**Minimum direct gaps of crystals with the rock-salt structure**

To get a feel for how such data can be read, we start from a table of 19 crystals with the rock-salt structure. Their minimum direct gaps were calculated with PBE0@PBE in GPAW. Before these calculations, the crystal structures had already been relaxed with a different method, r2SCAN. The mean atomic mass in the table is not a result of the calculations. It follows directly from the chemical formula.

| crystal | mean atomic mass (u) | minimum direct gap (eV) |
|---|---|---|
| BaTe | 132 | 3.4 |
| BaSe | 108 | 3.8 |
| SrS | 60 | 4.8 |
| RbI | 106 | 5.5 |
| MgO | 20 | 7.3 |
| RbBr | 83 | 6.2 |
| NaBr | 51 | 6.1 |
| CaSe | 60 | 4.9 |
| BaS | 85 | 4.0 |
| PbTe | 167 | 1.7 |
| NaCl | 29 | 7.3 |
| SrSe | 83 | 4.5 |
| MgTe | 76 | 3.7 |
| CsCl | 84 | 7.0 |
| SrTe | 108 | 4.0 |
| KF | 29 | 9.2 |
| BaO | 77 | 4.3 |
| ZnO | 41 | 4.4 |
| SrO | 52 | 5.9 |

Reading down the column, we find that the minimum direct gap is largest for KF, at 9.2 eV, and smallest for PbTe, at 1.7 eV. The minimum direct gap and the mean atomic mass generally move in opposite directions here: where the minimum direct gap is larger, the mean atomic mass is usually lower.

The comparison of CsCl with ZnO goes against the trend. Although CsCl has the larger minimum direct gap of the two, 7.0 eV rather than 4.4 eV, its mean atomic mass is higher: 84 u against 41 u. In SrO 5.9 eV, SrS 4.8 eV, SrSe 4.5 eV, SrTe 4.0 eV, one element is exchanged for the next heavier member of its group, and each exchange lowers the minimum direct gap.